We have now completed PBEsol calculations in the unnamed plane-wave code for 15 films with (110) faces that contain palladium, and the table below gives the resulting maximum atomic spin moment and density of states near the Fermi level for each of them.

```
crystal	crystal structure	film	max. spin moment of an atom (μB)	DOS within 0.2 eV of the Fermi level (states/eV per atom)
Ti3Au2Pd(110)	–	7 Å, Pd at the surface	0.54	1.17
InNi6Pd(110)	–	8 Å, In at the surface	0.62	1.50
Ni3Pd(110)	Pmmm	4.1 Å	0.80	1.90
Ni6PdPt(110)	–	8 Å, Pt at the surface	0.81	1.72
NiAuPd2(110)	–	8 Å, Au at the surface	0.82	1.38
NiPd(110)	P4/mmm	9.4 Å	0.90	1.66
Ni5Pd3Ru2(110)	–	9 Å, Ru at the surface	1.58	1.41
CoPd(110)	Pmmm	8.5 Å	1.95	0.98
CoNiPd2(110)	Pmm2	8.5 Å	2.03	1.19
Fe3Co5Pd2(110)	–	10 Å, Pd at the surface	2.67	0.89
MnCrNiPd(110)	–	8 Å, Cr at the surface	3.39	1.23
MnFePdSi(110)	F-43m	8.2 Å	3.54	0.72
Mn2NiPd(110)	P4/mmm	4.1 Å	3.67	0.62
Mn2FeCoPd2Si2(110)	–	8 Å, Co at the surface	3.69	0.61
Mn2CrFePd2Si2(110)	–	8 Å, Cr at the surface	3.73	0.54
```

The table suggests that a larger maximum atomic spin moment goes, more often than not, with a lower density of states near the Fermi level. This tendency does not hold everywhere. NiPd(110) has a larger maximum atomic spin moment than Ti3Au2Pd(110) (0.90 μB against 0.54 μB), yet its density of states near the Fermi level of 1.66 states/eV per atom is higher than the 1.17 states/eV per atom of Ti3Au2Pd(110).